Degree of spin polarisation near the Fermi level, net spin moment per atom and density of states near the Fermi level of crystals that contain oxygen

The degree of spin polarisation near the Fermi level, net spin moment per atom and density of states near the Fermi level shown for these 11 crystals that contain oxygen come from PBE calculations run in GPAW 26.7.0.

| crystal | structure | degree of spin polarisation (%) | net moment per atom (μB) | DOS within 0.2 eV of the Fermi level (states/eV per atom) |
|---|---|---|---|---|
| FeAgSeO | R3m | 42.7 | 0.9 | 0.90 |
| Mn6Cu2CO | P4/mmm | 11.5 | 1.8 | 0.66 |
| LaCrO3 | P6_3/mmc | 100.0 | 0.6 | 0.62 |
| CaRu2SnO6 | R32 | 39.5 | 0.2 | 0.60 |
| FePbO2 | P4/mmm | 73.2 | 0.8 | 0.57 |
| MnCrO3 | R-3 | 93.5 | 0.2 | 0.55 |
| AgRuSO | R3m | 74.2 | 0.3 | 0.50 |
| LaScRu2O6 | R3 | 81.3 | 0.2 | 0.48 |
| Ba2RuPbO6 | C2/m | 19.4 | 0.2 | 0.33 |
| La2FeBiO6 | P-6m2 | 1.7 | 0.4 | 0.29 |
| La2YTiO6 | P3m1 | 100.0 | 0.1 | 0.22 |

A higher density of states near the Fermi level mostly goes with a larger net spin moment per atom. One exception is CaRu2SnO6. It has a higher density of states near the Fermi level than La2FeBiO6, 0.60 states/eV per atom against 0.29 states/eV per atom, but a smaller net spin moment per atom, 0.2 μB against 0.4 μB. A mean net spin moment per atom of 0.2 μB holds for the 4 crystals that contain ruthenium, and one of 0.7 μB for the others.